Below are lattice parameter b, formation energy and mean nearest-neighbour distance for 16 crystals of space group C222 that contain oxygen. All numbers come from PBEsol calculations run in SIESTA.

\begin{tabular}{lrrr}
\hline
crystal & b (Å) & formation energy (eV/atom) & mean nearest-neighbour distance (Å) \\
\hline
TiSn3O8 & 10.402 & -1.954 & 2.0127 \\
Si2CO6 & 8.164 & -2.034 & 1.4892 \\
Si2SnO6 & 9.381 & -2.140 & 1.6653 \\
ZrHfW2O8 & 9.281 & -2.670 & 2.0047 \\
Hf2GeO6 & 10.068 & -2.744 & 1.8341 \\
TiSi3O8 & 8.752 & -2.792 & 1.7956 \\
HfSi2O6 & 9.804 & -2.894 & 1.6629 \\
Zr2TiSnO8 & 10.548 & -2.928 & 2.0089 \\
ZrHfV2O8 & 9.996 & -2.978 & 1.9482 \\
Ti3NbO8 & 9.545 & -3.073 & 1.9518 \\
ZrHfTa2O8 & 9.928 & -3.148 & 2.0332 \\
ZrTi3O8 & 9.901 & -3.275 & 1.9404 \\
HfTi3O8 & 9.855 & -3.307 & 1.9393 \\
Zr3TiO8 & 10.437 & -3.458 & 2.0093 \\
ZrHfTi2O8 & 10.107 & -3.465 & 1.9790 \\
Hf3TiO8 & 10.304 & -3.541 & 2.0012 \\
\hline
\end{tabular}

Sorting by lattice parameter b puts the crystals roughly, but not strictly, in order of rising mean nearest-neighbour distance. Not every pair fits. Hf2GeO6 has 10.068 Å for the lattice parameter b and ZrHfW2O8 has 9.281 Å, but the mean nearest-neighbour distance of Hf2GeO6 (1.8341 Å) is smaller than that of ZrHfW2O8 (2.0047 Å). Compare Hf3TiO8 with ZrHfTa2O8 as well. The lattice parameter b of Hf3TiO8 is larger (10.304 Å vs 9.928 Å), while the mean nearest-neighbour distance of Hf3TiO8 is smaller (2.0012 Å vs 2.0332 Å).